Using Quantum ESPRESSO with PBE, we calculated the densities of states near the Fermi level of 10 crystals that contain carbon, and the results are collected in the table. Prior to these calculations, LDA was used to relax the structures. The mean atomic mass needs no calculation beyond the formula itself.

| crystal | structure | DOS within 0.2 eV of the Fermi level (states/eV per atom) | mean atomic mass (u) |
|---|---|---|---|
| Ta4Ge3C | P-43m | 0.532 | 119.21 |
| ReMoSe2C2 | P2/m | 0.378 | 77.35 |
| TaNbC2 | P-6m2 | 0.444 | 74.47 |
| MoTeSe2C2 | P2/m | 0.328 | 67.59 |
| WSiC2 | P6_3mc | 0.354 | 58.99 |
| CrMoSe2C2 | P2/m | 0.460 | 54.99 |
| Si4Ge2SnC3 | R3m | 0.125 | 41.23 |
| MoSiC2 | P6_3mc | 0.347 | 37.01 |
| NbSiC2 | P6_3mc | 0.409 | 36.25 |
| VBC | P-6m2 | 0.627 | 24.59 |

VBC has the highest density of states near the Fermi level in the table, at 0.627 states/eV per atom, and Si4Ge2SnC3 the lowest, at 0.125 states/eV per atom. No clear relation between density of states near the Fermi level and mean atomic mass appears in this table.